I ran 8 crystals of space group P-3m1 through GPAW at the r2SCAN+D3(BJ) level. The table gives their band gap and formation energy. The mean atomic mass column comes straight from the formula, not from the calculations.

```
crystal   band gap (eV)  mean atomic mass (u)  formation energy (eV/atom)
TaSnSe4            0.00                 102.6                      −0.636
ReMoS4             0.00                  68.4                      −0.751
Hf2TiTe6           0.00                 130.0                      −0.930
ZrSnSe4            0.64                  87.6                      −1.016
Hf2TiSe6           0.23                  97.6                      −1.461
HfNbS4             0.00                  66.6                      −1.550
Zr3Se4S2           0.59                  72.6                      −1.684
Hf2TiS6            0.65                  66.4                      −1.779
```

There is a rough inverse trend. A higher formation energy mostly comes with a smaller band gap. ZrSnSe4 and HfNbS4 go against this. ZrSnSe4 has the higher formation energy of the two (−1.016 eV/atom against −1.550 eV/atom), but its band gap is larger: 0.64 eV against 0.00 eV. In Hf2TiS6 0.65 eV, Hf2TiSe6 0.23 eV, Hf2TiTe6 0.00 eV, one element is replaced by the next one down its group. Each step lowers the band gap.